### Distance to the site's neighbours, substitution energy and change in volume per atom for a set of silicon-doped crystals that contain arsenic

This table holds 11 silicon-doped crystals that contain arsenic. The distance to the site's neighbours, substitution energy and change in volume per atom shown for each were calculated with SevenNet-l3i5 in SevenNet.

```
crystal	crystal structure	defect	mean distance to neighbours (Å)	substitution energy (eV)	change in volume (%)
Ga3In2Sb2As3	R3m	Si-doped, cell of 30 atoms	2.535	0.4	-1.853
Al5InSb3As3	P3m1	Si-doped, cell of 48 atoms	2.437	0.7	-1.143
BaCu4As2	R-3m	Si-doped, cell of 28 atoms	2.482	0.1	-0.704
Ga4Sb3As	P-43m	Si-doped, cell of 32 atoms	2.456	0.8	-0.461
AlGaSbAs	P3m1	Si-doped, cell of 36 atoms	2.518	0.9	-0.373
AlGaIn2As4	R3m	Si-doped, cell of 32 atoms	2.475	1.3	-0.220
AlGa2In3As6	P-4m2	Si-doped, cell of 24 atoms	2.531	1.1	-0.142
Ga4SbAsP2	Amm2	Si-doped, cell of 32 atoms	2.437	1.0	-0.134
Al3B2As3P2	R3m	Si-doped, cell of 30 atoms	1.993	1.8	0.133
Al3In2SbAs4	R3m	Si-doped, cell of 30 atoms	2.508	1.6	0.325
Al2Ga4As3P3	Pm	Si-doped, cell of 24 atoms	2.429	1.7	1.251
```

No crystal in the table has a substitution energy above that of Si-doped Al3B2As3P2 (1.8 eV) or below that of Si-doped BaCu4As2 (0.1 eV). As a rule, where the substitution energy is higher, the change in volume per atom is larger too. Compare Si-doped AlGaIn2As4 with Si-doped Ga4SbAsP2: with substitution energy values of 1.3 eV and 1.0 eV, the substitution energy of Si-doped AlGaIn2As4 is higher. Its change in volume per atom, however, is smaller, at −0.220 % against −0.134 %.

Each defect is neutral, and its energy counts atoms as exchanged with the pure elements.